Crystals of space group P1 and their formation energy and minimum direct gap

The numbers below are calculated, not measured. They give formation energy and minimum direct gap for 6 crystals of space group P1, from PBE runs in ABINIT.

| crystal | formation energy (eV/atom) | minimum direct gap (eV) |
|---|---|---|
| ZrTi3O8 | -3.07 | 2.63 |
| Ga4In4As3P5 | -0.29 | 0.29 |
| ZrHf3O8 | -3.46 | 3.96 |
| WO3 | -2.12 | 2.92 |
| Li2In2SiGe3O12 | -1.86 | 2.89 |
| Li2Al2SiGe3O12 | -2.22 | 3.76 |

There is a rough inverse trend. A larger minimum direct gap mostly comes with a lower formation energy. The trend breaks for WO3 and ZrTi3O8. Their minimum direct gaps are 2.92 eV and 2.63 eV, their formation energies -2.12 eV/atom and -3.07 eV/atom. So WO3 has the larger minimum direct gap but a higher formation energy. For minimum direct gap, ZrHf3O8 is at the top with 3.96 eV. Ga4In4As3P5 is at the bottom with 0.29 eV.